I ran PBEsol calculations in GPAW for 13 crystals of space group I-4 that contain nitrogen and collected their lattice parameter c, band gap and density in the table below. Unlike the other columns, the mean atomic mass follows directly from the formula.

| crystal | c (Å) | band gap (eV) | mean atomic mass (u) | density (g/cm³) |
|---|---|---|---|---|
| Hf5SiN8 | 6.57 | 1.75 | 73.8 | 9.7 |
| TlGe2SbN4 | 8.28 | 0.00 | 65.9 | 7.5 |
| TlGe2AsN4 | 8.30 | 0.00 | 60.1 | 7.2 |
| Zr5SiN8 | 6.64 | 1.56 | 42.6 | 5.5 |
| Si2GeSnN4 | 7.51 | 0.00 | 37.9 | 5.0 |
| HfSi4GeN8 | 6.60 | 2.41 | 34.0 | 5.2 |
| Ca2TiGeN4 | 7.57 | 2.78 | 32.1 | 3.9 |
| Na2SbPN4 | 7.46 | 2.37 | 31.8 | 4.1 |
| ZnSi2GeN4 | 8.15 | 0.00 | 31.3 | 4.6 |
| HfSi5N8 | 6.60 | 3.35 | 30.8 | 4.8 |
| MgSi2GeN4 | 7.81 | 0.00 | 26.1 | 3.8 |
| HfC5N8 | 5.48 | 1.06 | 25.0 | 4.7 |
| AlNO4 | 6.37 | 5.82 | 17.5 | 2.7 |

On the whole, the mean atomic mass is higher where the density is higher. HfSi5N8 and Ca2TiGeN4 go against this. HfSi5N8 has the higher density of the two, 4.8 g/cm³ compared with 3.9 g/cm³, but its mean atomic mass, 30.8 u, is lower than the 32.1 u of Ca2TiGeN4. Density is mean atomic mass divided by volume per atom. For Ca2TiGeN4 the mean atomic mass is higher than for HfSi5N8, but the volume per atom is larger still, 13.8 Å³ against 10.6 Å³. This outweighs the mass, so Ca2TiGeN4 comes out less dense. HfC5N8 and Na2SbPN4 also go against the trend: HfC5N8 has the higher density (4.7 g/cm³ against 4.1 g/cm³), yet its mean atomic mass is lower, 25.0 u against 31.8 u for Na2SbPN4. Although the atoms of Na2SbPN4 are heavier than those of HfC5N8, Na2SbPN4 is less dense. The reason is the volume per atom: 13.0 Å³ for Na2SbPN4 against 8.9 Å³ for HfC5N8. Density is mean atomic mass divided by that volume. The density ranges from 2.7 g/cm³ for AlNO4 to 9.7 g/cm³ for Hf5SiN8.